The table lists the maximum gap near the Fermi level, distance to the site's neighbours and change in volume per atom of 6 point defects in crystals that contain zirconium, calculated with rev-vdW-DF2 in VASP 6.6.1.

| crystal | crystal structure | defect | max. gap near the Fermi level (eV) | mean distance to neighbours (Å) | change in volume (%) |
|---|---|---|---|---|---|
| ZrSnSeS3 | P3m1 | I-doped, cell of 24 atoms | 0.476 | 2.964 | 1.5 |
| ZrHfS4 | P-3m1 | I-doped, cell of 24 atoms | 0.797 | 2.953 | 3.3 |
| ZrSe2 | CdI2 type | La-doped, cell of 27 atoms | 0.311 | 2.924 | 2.6 |
| ZrHf3Se5S3 | Cm | Cl-doped, cell of 24 atoms | 0.406 | 2.663 | −1.0 |
| ZrHf3Se8 | P2/m | S-doped, cell of 24 atoms | 0.318 | 2.544 | −0.7 |
| Zr2HfS6 | P-3m1 | Ti-doped, cell of 36 atoms | 0.600 | 2.471 | −1.2 |

Of all the entries, I-doped ZrSnSeS3 has the largest distance to the site's neighbours, at 2.964 Å. The smallest distance to the site's neighbours, 2.471 Å, is found for Ti-doped Zr2HfS6. As a tendency, a larger change in volume per atom goes with a larger distance to the site's neighbours. I-doped ZrHfS4 and I-doped ZrSnSeS3 run against this: I-doped ZrHfS4 has the larger change in volume per atom (3.3 % against 1.5 %), yet its distance to the site's neighbours is smaller, 2.953 Å against 2.964 Å.